Calculated outward shift of the neighbours and maximum shift of a host atom of point defects in crystals that contain aluminium

This table gives calculated values of the outward shift of the neighbours and maximum shift of a host atom for 10 point defects in crystals that contain aluminium. The calculations used MEAM as implemented in LAMMPS.

```
crystal	crystal structure	defect	mean outward shift of neighbours (Å)	max. shift of a host atom (Å)
Al2Pt	antifluorite	Pt vacancy, cell of 47 atoms	-0.015	0.01
AlN	zinc blende	N vacancy, cell of 53 atoms	0.024	0.02
AlFe	CsCl type	Fe vacancy, cell of 31 atoms	-0.043	0.04
Ti4Al11Ni	P4mm	Al vacancy (site 7 of 7), cell of 31 atoms	0.004	0.07
MgAl2	cubic Laves	Mg vacancy, cell of 47 atoms	0.011	0.08
Al3Ni	Cmmm	Al vacancy (next to 10 Al and 2 Ni), cell of 31 atoms	-0.040	0.08
AlCo	CsCl type	Al-on-Co antisite, cell of 32 atoms	0.079	0.08
Al9Co7	Pm-3m	Co-on-Al antisite (next to 8 Al and 6 Co), cell of 32 atoms	-0.031	0.09
Ti3AlN4	P-43m	Ti-on-Al antisite, cell of 32 atoms	0.279	0.28
Al3Pt2	P-3m1	Pt-on-Al antisite (11-fold site), −0.8% biaxial strain in the (0001) plane, cell of 45 atoms	-0.057	0.62
```

Among these crystals, the maximum shift of a host atom is largest for the Pt-on-Al antisite in Al3Pt2 and smallest for the Pt vacancy in Al2Pt, at 0.62 Å and 0.01 Å respectively. No consistent pattern links the outward shift of the neighbours to the maximum shift of a host atom in these data.